For 6 point defects in crystals that contain bismuth I ran rVV10 calculations in the unnamed plane-wave code. The table shows the resulting defect formation energy, outward shift of the neighbours, maximum gap near the Fermi level and maximum shift of a host atom.

\begin{tabular}{lrrrrrr}
\hline
crystal & crystal structure & defect & defect formation energy (eV) & mean outward shift of neighbours (Å) & max. gap near the Fermi level (eV) & max. shift of a host atom (Å) \\
\hline
Bi2Sb2Te3Se3 & R3m & Sb vacancy (site 2 of 2), cell of 29 atoms & 2.27 & 0.002 & 0.30 & 0.1 \\
GeBiSbS4 & R3m & Ge-on-Bi antisite, cell of 28 atoms & 0.17 & -0.038 & 0.35 & 0.3 \\
GeBi2Te4 & R3m & Ge-on-Bi antisite (site 2 of 2), cell of 28 atoms & 0.35 & -0.087 & 0.38 & 0.2 \\
GeBiSbTe4 & R-3m & Ge vacancy (site 2 of 2), cell of 41 atoms & 1.11 & -0.012 & 0.41 & 0.1 \\
PbBi2Te4 & R-3m & Pb vacancy, cell of 27 atoms & 1.99 & -0.059 & 0.70 & 0.3 \\
BiBrO & P4/nmm & Bi vacancy, cell of 23 atoms & 6.63 & 0.233 & 2.24 & 0.2 \\
\hline
\end{tabular}

In general, the defect formation energy and the outward shift of the neighbours go up together here. Where the defect formation energy is higher, the outward shift of the neighbours tends to be larger too. One case that doesn't fit is the Ge-on-Bi antisite in GeBi2Te4 compared with the Ge-on-Bi antisite in GeBiSbS4. The defect formation energy of the Ge-on-Bi antisite in GeBi2Te4 is 0.35 eV and that of the Ge-on-Bi antisite in GeBiSbS4 is 0.17 eV, but the outward shift of the neighbours of the Ge-on-Bi antisite in GeBi2Te4 (-0.087 Å) is smaller than the -0.038 Å of the Ge-on-Bi antisite in GeBiSbS4. The Bi vacancy in BiBrO has the highest defect formation energy in the table at 6.63 eV, and the Ge-on-Bi antisite in GeBiSbS4 has the lowest defect formation energy at 0.17 eV.

Each defect is neutral, and its energy assumes atoms are exchanged with the pure elements.